The mean nearest-neighbour distance and formation energy shown in the table for 12 crystals that contain titanium are not measured but computed, using PBEsol as implemented in VASP.

```
crystal	structure	mean nearest-neighbour distance (Å)	formation energy (eV/atom)
Ti2NbVO8	Immm	1.96	-2.87
TiW3O8	P2/m	1.97	-2.23
Hf3TiO8	C222	2.00	-3.51
YTiO3	R-3c	2.04	-3.28
CaLa2TiO6	P2_1/c	2.08	-3.41
Sr4TiRuO8	Cmmm	2.10	-2.70
TiPbSO2	Pmm2	2.11	-1.83
TiCoNi2Si8	Cmmm	2.34	-0.35
TiPt7Si8	Pm	2.43	-0.72
LiTiS2	R-3m	2.47	-1.49
Ti2Ta2NbCo5	P4/mmm	2.56	-0.24
TiTaSi2	Cmmm	2.56	-0.45
```

On the whole, the mean nearest-neighbour distance and the formation energy rise together: where the mean nearest-neighbour distance is larger, the formation energy is mostly higher too, with some exceptions. A counterexample is provided by CaLa2TiO6, whose mean nearest-neighbour distance of 2.08 Å is larger than the 1.97 Å of TiW3O8, while its formation energy (-3.41 eV/atom) is nevertheless lower than the -2.23 eV/atom of TiW3O8. Likewise, Hf3TiO8 has a larger mean nearest-neighbour distance than Ti2NbVO8, at 2.00 Å compared with 1.96 Å, and yet the formation energy of Hf3TiO8 (-3.51 eV/atom) is lower than that of Ti2NbVO8 (-2.87 eV/atom).